## Minimum direct gap and density of crystals that contain gallium

This table holds minimum direct gap and density for 8 crystals that contain gallium. The values come from LDA calculations in CP2K. Because LDA usually underestimates volumes slightly, the resulting densities are slightly too high.

```json
[
  {"crystal": "GaCuO2", "structure": "R-3m", "minimum direct gap (eV)": 1.78, "density (g/cm³)": 6.4},
  {"crystal": "GaIn2SbP2", "structure": "Imm2", "minimum direct gap (eV)": 0.29, "density (g/cm³)": 5.2},
  {"crystal": "GaInAsP", "structure": "R3m", "minimum direct gap (eV)": 0.29, "density (g/cm³)": 5.1},
  {"crystal": "Ga2SeS", "structure": "P3m1", "minimum direct gap (eV)": 1.06, "density (g/cm³)": 4.7},
  {"crystal": "Sc2Al2GaSb5", "structure": "Imm2", "minimum direct gap (eV)": 0.72, "density (g/cm³)": 4.5},
  {"crystal": "AlGaB2N4", "structure": "P-42m", "minimum direct gap (eV)": 3.37, "density (g/cm³)": 4.5},
  {"crystal": "AlGaB2N4", "structure": "Amm2", "minimum direct gap (eV)": 3.19, "density (g/cm³)": 4.5},
  {"crystal": "GaB5N6", "structure": "P-62m", "minimum direct gap (eV)": 3.74, "density (g/cm³)": 3.0}
]
```

Mean minimum direct gap: 3.43 eV for the 3 crystals that contain boron, 0.83 eV for the rest. Minimum direct gap and density mostly move in opposite directions here. Compare GaCuO2 and GaInAsP: the minimum direct gap is 1.78 eV against 0.29 eV, the density 6.4 g/cm³ against 5.1 g/cm³, so GaCuO2 combines a larger minimum direct gap with a density that is higher.